## Crystals of space group P-4m2: mean nearest-neighbour distance, elastic constant C44, Poisson's ratio and Young's modulus

In the following table, 11 crystals of space group P-4m2 are compared by their mean nearest-neighbour distance, elastic constant C44, Poisson's ratio and Young's modulus. These values come from calculations with r2SCAN in VASP 6.6.1.

| crystal | mean nearest-neighbour distance (Å) | C44 (GPa) | Poisson's ratio | Young's modulus (GPa) |
|---|---|---|---|---|
| KMgScN2 | 2.304 | 4 | 0.2987 | 61.2 |
| HgCdTe2 | 2.842 | 20 | 0.3447 | 37.6 |
| MgHgSe2 | 2.599 | 23 | 0.3587 | 42.3 |
| Gd2O3 | 2.302 | 28 | 0.3158 | 123.1 |
| In3AuP2Te2 | 2.635 | 29 | 0.3285 | 58.7 |
| TlCuS2 | 2.376 | 30 | 0.3426 | 60.4 |
| Si7Sn | 2.394 | 71 | 0.2198 | 147.1 |
| Si3Ge | 2.371 | 78 | 0.2126 | 158.8 |
| Si7Ge | 2.362 | 81 | 0.2097 | 164.7 |
| Si7C | 2.217 | 93 | 0.2155 | 189.8 |
| Si3C | 2.061 | 128 | 0.2078 | 232.5 |

- The Young's modulus and the Poisson's ratio tend to move in opposite directions, so a higher Young's modulus usually comes with a lower Poisson's ratio.
- MgHgSe2 departs from this tendency: its Young's modulus is higher than that of HgCdTe2 (42.3 GPa against 37.6 GPa), yet its Poisson's ratio is higher (0.3587 against 0.3447).
- For the crystals that contain silicon, 5 in total, the mean Poisson's ratio is 0.2131. For the rest it is 0.3315.